The calculations used PBEsol as implemented in SIESTA 5.4.2. They were carried out for 13 crystals that contain bromine. The table gives the resulting effective electron mass, formation energy and mean nearest-neighbour distance.

| crystal | structure | electron mass (mₑ) | formation energy (eV/atom) | mean nearest-neighbour distance (Å) |
|---|---|---|---|---|
| Li8H6BrClO6 | Pm | 0.54 | −1.6821 | 1.47 |
| Sc2BrNF2 | P-6m2 | 3.61 | −2.8797 | 2.23 |
| Cd3Br4F2 | I4/mmm | 0.25 | −1.2438 | 2.42 |
| Cu4I3Br | P-43m | 0.17 | −0.2125 | 2.52 |
| Li4BrCl3 | R-3m | 0.40 | −1.9495 | 2.58 |
| Mg4PTe2Br | Pmm2 | 0.19 | −0.7878 | 2.59 |
| La2Br3F3 | P-6 | 1.32 | −3.2272 | 2.70 |
| NaLi5CdBr8 | Immm | 0.36 | −1.6069 | 2.75 |
| CsRbLi4Br6 | C2/m | 0.35 | −1.8797 | 2.75 |
| Cs4CaPb3Br12 | Im-3m | 0.27 | −1.7326 | 3.13 |
| K3AgBr4 | Pm-3m | 0.29 | −1.5583 | 3.15 |
| Cs2Pb2I3Br3 | Cmmm | 0.16 | −1.4152 | 3.17 |
| Ba2PBr | R-3m | 0.45 | −1.7905 | 3.23 |

Crystals with a higher formation energy mostly have a smaller effective electron mass. An exception appears with Li8H6BrClO6 and CsRbLi4Br6. With −1.6821 eV/atom, Li8H6BrClO6 has the higher formation energy, while CsRbLi4Br6 has −1.8797 eV/atom. The effective electron mass of Li8H6BrClO6, 0.54 mₑ, is larger than the 0.35 mₑ of CsRbLi4Br6.

A further exception involves Mg4PTe2Br and Cs2Pb2I3Br3. The formation energy is −0.7878 eV/atom for Mg4PTe2Br and −1.4152 eV/atom for Cs2Pb2I3Br3. So Mg4PTe2Br has the higher formation energy. Its effective electron mass of 0.19 mₑ is nevertheless larger than the 0.16 mₑ of Cs2Pb2I3Br3. No crystal in the table exceeds the formation energy of Cu4I3Br, which is −0.2125 eV/atom. None falls below that of La2Br3F3, which is −3.2272 eV/atom. The mean formation energy is −2.4502 eV/atom for the 3 crystals that contain fluorine. For the rest it is −1.4615 eV/atom.